Listed below are the band gap and electron affinity of 17 films with (10-10) faces. All values were calculated at the PBE0@PBE level, with GPAW 26.7.0 used throughout. Structural relaxation had been performed with PBEsol before the calculations reported here.

| crystal | crystal structure | film | band gap (eV) | electron affinity (eV) |
|---|---|---|---|---|
| BeO(10-10) | wurtzite | 7.0 Å | 8.0 | 0.811 |
| BaCl2(10-10) | P-62m | 13.8 Å | 6.8 | 1.377 |
| Ca2PbF6(10-10) | P-3m1 | 10.3 Å | 6.8 | 1.340 |
| MgS(10-10) | P6_3mc | 6.9 Å | 4.8 | 2.518 |
| AlN(10-10) | wurtzite | 8.1 Å | 4.5 | 2.406 |
| Ga2BN3(10-10) | – | 8 Å, B at the surface | 4.0 | 3.116 |
| AlGa2N3(10-10) | – | 8 Å, Al at the surface | 3.7 | 2.971 |
| GaN(10-10) | wurtzite | 8.3 Å | 3.5 | 3.349 |
| ZnTe(10-10) | wurtzite | 7.4 Å | 3.3 | 2.723 |
| AlSb(10-10) | wurtzite | 3.8 Å | 3.2 | 2.704 |
| CdS(10-10) | wurtzite | 7.2 Å | 3.2 | 3.692 |
| AlP(10-10) | wurtzite | 16.7 Å | 3.2 | 3.304 |
| GaP(10-10) | wurtzite | 10.0 Å | 2.8 | 3.185 |
| Cd4Se3S(10-10) | – | 15 Å, S at the surface | 2.6 | 4.168 |
| Cd4TeSe3(10-10) | – | 15 Å, Te at the surface | 2.0 | 3.951 |
| Ga2SbP(10-10) | – | 8 Å, P at the surface | 1.9 | 4.092 |
| NaSrAs(10-10) | P-62m | 6.7 Å | 1.5 | 2.220 |

The band gap and the electron affinity are found to change in opposite directions in most cases. A departure from this tendency is seen for GaN(10-10) and NaSrAs(10-10). Although the band gap of GaN(10-10) (3.5 eV) is larger than that of NaSrAs(10-10) (1.5 eV), its electron affinity is larger, at 3.349 eV against 2.220 eV. The 3 crystals that contain cadmium have a mean electron affinity of 3.937 eV, while the mean for the others is 2.580 eV. The largest electron affinity in the table is found for Cd4Se3S(10-10) (4.168 eV), and the smallest for BeO(10-10) (0.811 eV).